## Bulk modulus and Young's modulus of crystals of four elements

We calculated the bulk modulus and Young's modulus of 10 crystals of four elements with rev-vdW-DF2, using VASP, and collected the results in the table below.

| crystal | bulk modulus (GPa) | Young's modulus (GPa) |
|---|---|---|
| AlGaSbP (Pmm2) | 61.99 | 91 |
| AlGaSbAs (Pmm2) | 56.11 | 83 |
| NbWSe2S2 (P3m1) | 53.16 | 81 |
| Zr2TiVS8 (P-3m1) | 39.64 | 69 |
| HfPtSe2S2 (Pm) | 37.98 | 56 |
| ZrPtSe2S2 (Pm) | 37.22 | 54 |
| AlSnPS (P3m1) | 32.68 | 51 |
| Ag2PbBiI (P3m1) | 31.62 | 15 |
| ZrSnSe2S2 (Pm) | 30.91 | 41 |
| ZnSnSeS (R3m) | 27.08 | 31 |

There is a clear tendency here. Where the Young's modulus is higher, the bulk modulus is usually higher too. The tendency does not hold for ZrSnSe2S2 and Ag2PbBiI. With 41 GPa, ZrSnSe2S2 has a higher Young's modulus than Ag2PbBiI (15 GPa), while its bulk modulus, 30.91 GPa, is lower than that of Ag2PbBiI (31.62 GPa). The bulk modulus is highest for AlGaSbP (61.99 GPa) and lowest for ZnSnSeS (27.08 GPa). Averaged over the 3 crystals that contain tin, the bulk modulus is 30.22 GPa. For the others it is 45.39 GPa.